Calculated values of density of states near the Fermi level and maximum atomic spin moment for crystals of two elements

We calculate the density of states near the Fermi level and maximum atomic spin moment of 6 crystals of two elements with PBEsol in GPAW 26.7.0, and the table below gives the results. We relax the crystal structures with LDA before these calculations. The column of mean atomic masses needs no calculation, since the formula fixes it.

| crystal | structure | DOS within 0.2 eV of the Fermi level (states/eV per atom) | mean atomic mass (u) | max. spin moment of an atom (μB) |
|---|---|---|---|---|
| FeO | rock salt | 0.703 | 36 | 3.49 |
| MnFe | CsCl type | 1.067 | 55 | 1.55 |
| MnFe3 | P4/mmm | 1.019 | 56 | 2.20 |
| Fe3Rh | R-3m | 0.912 | 68 | 2.52 |
| Co2Pd | CdI2 type | 0.812 | 75 | 1.77 |
| CeTe | CsCl type | 3.836 | 134 | 0.91 |

In most cases, a higher density of states near the Fermi level goes with a smaller maximum atomic spin moment. MnFe3 and Co2Pd go against this tendency. The density of states near the Fermi level of MnFe3 is higher (1.019 states/eV per atom against 0.812 states/eV per atom), yet its maximum atomic spin moment is larger (2.20 μB against 1.77 μB). FeO has the largest maximum atomic spin moment in the table, 3.49 μB, and CeTe has the smallest maximum atomic spin moment, 0.91 μB.